Data memo: mean nearest-neighbour distance and surface energy of films that contain nickel

The table lists the mean nearest-neighbour distance and surface energy of 8 films that contain nickel, calculated with PET-OMat-S in UPET 0.3.1.

```json
[
  {"crystal": "Ni2Pt(001)", "crystal structure": "P2/m", "film": "12.5 Å", "mean nearest-neighbour distance (Å)": 2.5292, "surface energy (J/m²)": 1.529},
  {"crystal": "CoNi2Si6(10-10)", "crystal structure": "P-3m1", "film": "9.9 Å", "mean nearest-neighbour distance (Å)": 2.2949, "surface energy (J/m²)": 1.475},
  {"crystal": "VNi2(010)", "crystal structure": "Immm", "film": "8.9 Å", "mean nearest-neighbour distance (Å)": 2.4870, "surface energy (J/m²)": 2.806},
  {"crystal": "FeNiB2(010)", "crystal structure": "Amm2", "film": "8.7 Å", "mean nearest-neighbour distance (Å)": 1.9305, "surface energy (J/m²)": 2.839},
  {"crystal": "NiCu(001)", "crystal structure": "C2/m", "film": "7.7 Å", "mean nearest-neighbour distance (Å)": 2.4331, "surface energy (J/m²)": 2.168},
  {"crystal": "NiTe(10-10)", "crystal structure": "NiAs type", "film": "6.9 Å", "mean nearest-neighbour distance (Å)": 2.5686, "surface energy (J/m²)": 0.401},
  {"crystal": "InNi(110)", "crystal structure": "CsCl type", "film": "6.6 Å", "mean nearest-neighbour distance (Å)": 2.6750, "surface energy (J/m²)": 0.860},
  {"crystal": "Mn2ZnNi(110)", "crystal structure": "P4/mmm", "film": "6.2 Å", "mean nearest-neighbour distance (Å)": 2.5064, "surface energy (J/m²)": 1.557}
]
```

The extremes of surface energy are 2.839 J/m² for FeNiB2(010) and 0.401 J/m² for NiTe(10-10). Crystals with a larger mean nearest-neighbour distance mostly have a lower surface energy. VNi2(010) departs from the tendency relative to CoNi2Si6(10-10): a larger mean nearest-neighbour distance (2.4870 Å against 2.2949 Å) with a higher surface energy (2.806 J/m² against 1.475 J/m²). VNi2(010) and Mn2ZnNi(110) have nearly the same mean nearest-neighbour distance (2.4870 Å and 2.5064 Å) but clearly different surface energies (2.806 J/m² and 1.557 J/m²).